Computed maximum atomic spin moment and band gap of selected crystals of space group R-3m

The data set contains 7 crystals of space group R-3m. For each, the maximum atomic spin moment and band gap were calculated with LDA (VWN), using FLEUR MaX-R8.1. Prior to these calculations, all structures had been relaxed using rev-vdW-DF2.

| crystal | max. spin moment of an atom (μB) | band gap (eV) |
|---|---|---|
| MnBr2 | 4.48 | 1.051 |
| Li2Mn3F8 | 4.42 | 1.683 |
| MnBi2P2I2 | 4.09 | 0.000 |
| Li2Ni3F8 | 1.65 | 1.006 |
| NiCl2 | 1.41 | 0.566 |
| NiBr2 | 1.34 | 0.230 |
| NiI2 | 1.14 | 0.000 |

Values of the maximum atomic spin moment lie between 1.14 μB, for NiI2, and 4.48 μB, for MnBr2. Crystals with a larger band gap tend to have a larger maximum atomic spin moment as well, although the relation is not strict.

One case that departs from this is NiCl2, whose band gap of 0.566 eV exceeds the 0.000 eV of MnBi2P2I2, while its maximum atomic spin moment of 1.41 μB is smaller than the 4.09 μB of MnBi2P2I2. For the 4 crystals that contain nickel, the maximum atomic spin moment averages 1.39 μB. The other crystals average 4.33 μB. The series NiCl2 1.41 μB, NiBr2 1.34 μB, NiI2 1.14 μB shows the maximum atomic spin moment decreasing with each substitution further down the group.